# Table of energy above the bulk, mean nearest-neighbour distance and layer spacing for sheets that contain tin

Calculations with CHGNet 0.3.0+D3(BJ), performed in the chgnet package, provide the energy above the bulk, mean nearest-neighbour distance and layer spacing of the 7 sheets that contain tin tabulated below.

| crystal | form | energy above the bulk (J/m²) | mean nearest-neighbour distance (Å) | layer spacing (Å) |
|---|---|---|---|---|
| SnO2 | 3 layers | 0.386 | 2.1143 | 4.57 |
| SnO | 3 layers | 0.351 | 2.1540 | 5.66 |
| Zr2PtSnS8 | 2 layers | 0.466 | 2.4766 | 5.52 |
| ZrSnS4 | 2 layers | 0.418 | 2.5645 | 5.69 |
| SnS2 | 3 layers | 0.370 | 2.5800 | 5.77 |
| SnSeS | 4 layers | 0.416 | 2.6316 | 5.84 |
| SnSe2 | 2 layers | 0.404 | 2.7264 | 6.00 |

The largest layer spacing in the table belongs to SnSe2 (6.00 Å), whereas the smallest layer spacing is found for SnO2 (4.57 Å). As a rule, though not without exceptions, a larger layer spacing is accompanied by a larger mean nearest-neighbour distance. A counterexample is provided by SnO and Zr2PtSnS8. The former has the larger layer spacing, 5.66 Å as opposed to 5.52 Å, but the smaller mean nearest-neighbour distance, 2.1540 Å as opposed to 2.4766 Å.